We look at 11 crystals of space group R-3 in this table. The electronic permittivity, volume per atom, density and maximum zone-centre phonon frequency without LO shift were calculated with PBEsol, using the unnamed plane-wave code.

```
crystal    electronic relative permittivity  volume per atom (Å³)  density (g/cm³)  max. phonon at Γ, no LO shift (cm⁻¹)
CaZnC2O6                                3.1                 10.64            3.518                                1409.3
Al2O3                                   3.2                  9.00            3.764                                 724.8
CaTiO3                                  4.7                 11.93            3.784                                 691.2
RbSbF6                                  2.1                 16.86            3.954                                 614.0
LiSbO3                                  3.7                 11.40            5.148                                 630.1
Ca2ScBiO6                               4.9                 13.13            5.440                                 670.8
Sr2ScBiO6                               4.9                 13.70            6.365                                 695.0
La2MgSiO6                               4.7                 10.94            6.468                                 756.2
Ba2ScBiO6                               5.2                 14.52            7.144                                 698.5
TaNbAg2O6                               7.7                 11.94            8.144                                 881.5
HfZnO3                                  4.8                 11.44            8.470                                 655.2
```

In most cases a higher density goes with a higher electronic permittivity. RbSbF6 and Al2O3 break the pattern. RbSbF6 has the higher density, at 3.954 g/cm³ against 3.764 g/cm³. Its electronic permittivity, 2.1, is lower than the 3.2 of Al2O3. TaNbAg2O6 has the highest electronic permittivity in the table, at 7.7. RbSbF6 has the lowest electronic permittivity, at 2.1. Keep in mind that these calculations do not show whether every crystal here can be made. Some of them exist only on paper.